## Calculated values: shear modulus, density, bulk modulus and transverse speed of sound of crystals of space group Pm

The table lists the shear modulus, density, bulk modulus and transverse speed of sound of 9 crystals of space group Pm, calculated with PET-OMat-S in UPET.

```
crystal,shear modulus (GPa),density (g/cm³),bulk modulus (GPa),transverse speed of sound (km/s)
Co3PdGe4,57.8,8.45,145,2.61
V3Ni4Si,50.4,7.29,191,2.63
PdIrGe,42.7,13.33,180,1.79
VCoPt2Si4,64.8,8.96,166,2.69
Zr3Hf3C2N4,149.6,10.07,236,3.85
Zr2NbNiSi4,66.1,5.84,145,3.36
AlGa2TlP4,40.0,4.56,69,2.96
Si7Pb,45.3,3.72,73,3.49
Pd3Pt3SiGe2,38.6,12.88,162,1.73
```

The bulk modulus and the density tend to rise together in this table. Take V3Ni4Si and Pd3Pt3SiGe2. The bulk modulus of V3Ni4Si is higher, 191 GPa against 162 GPa, but its density, 7.29 g/cm³, is lower than that of Pd3Pt3SiGe2, 12.88 g/cm³. Likewise, Zr3Hf3C2N4 and PdIrGe do not follow the pattern. With 236 GPa, Zr3Hf3C2N4 has the higher bulk modulus of the two, compared with 180 GPa for PdIrGe, yet the density of Zr3Hf3C2N4 (10.07 g/cm³) is lower than that of PdIrGe (13.33 g/cm³). The mean density is 11.55 g/cm³ for the 3 crystals that contain germanium and 6.74 g/cm³ for all other crystals in the table. The density is highest for PdIrGe, with 13.33 g/cm³, and lowest for Si7Pb, with 3.72 g/cm³. These calculations do not show whether every crystal listed can actually be made. Some are known only on paper.